# Calculated mean nearest-neighbour distance and band gap for sheets that contain bismuth

This entry collects mean nearest-neighbour distance and band gap of 10 sheets that contain bismuth. We calculated everything with PBEsol, using VASP 6.6.1.

```
crystal,mean nearest-neighbour distance (Å),band gap (eV)
Bi2I3BrCl2,2.8649,2.69
Bi2TeSeS,2.8742,0.98
Bi3SbTe4S2,2.9191,0.80
VBiC2,2.0141,0.73
Ge2Bi2S5,2.6971,0.61
InBi3Te6,3.0123,0.55
Sc5BiTe7Se2,2.8016,0.48
GaGeBiTe4,2.8712,0.00
FeBiSbTe4,2.8927,0.00
GaBiTeSe2,2.6950,0.00
```

For Bi2I3BrCl2 and GaGeBiTe4 the mean nearest-neighbour distance is close, 2.8649 Å against 2.8712 Å. The band gap is not: 2.69 eV against 0.00 eV. Mean nearest-neighbour distance and band gap look unrelated in this set, at least as far as we can tell from the table. If we group the 7 crystals that contain tellurium on their own, their band gap averages 0.40 eV. The others average 1.34 eV.